**Calculated minimum direct gap and formation energy of crystals of space group R3m**

The table gives the minimum direct gap and formation energy of 12 crystals of space group R3m, all of which I computed at the PBEsol level using VASP.

| crystal | minimum direct gap (eV) | formation energy (eV/atom) |
|---|---|---|
| VTlC2 | 0.671 | 0.9859 |
| Si5Ge3 | 0.975 | 0.0096 |
| Al5Sb3AsP | 0.302 | -0.2084 |
| Al2GaInBP5 | 0.156 | -0.2305 |
| Al4GaAs4P | 1.214 | -0.4236 |
| AlGa2In2N5 | 0.473 | -0.4688 |
| CuSbSeO | 1.037 | -0.4756 |
| Mg3CdSe3S | 2.013 | -1.0868 |
| RbIO3 | 2.417 | -1.1161 |
| Al4GaN5 | 3.145 | -1.3194 |
| ScGe3H3O6 | 2.157 | -1.4257 |
| BaSrAsI | 1.256 | -1.5278 |

- I observe a tendency for the formation energy to decrease as the minimum direct gap increases, with some exceptions.
- An exception: VTlC2 has a larger minimum direct gap than Al2GaInBP5 (0.671 eV against 0.156 eV), yet its formation energy of 0.9859 eV/atom is higher than the -0.2305 eV/atom of Al2GaInBP5.
- At the upper end of the formation energy values lies VTlC2 with 0.9859 eV/atom. At the lower end lies BaSrAsI with -1.5278 eV/atom.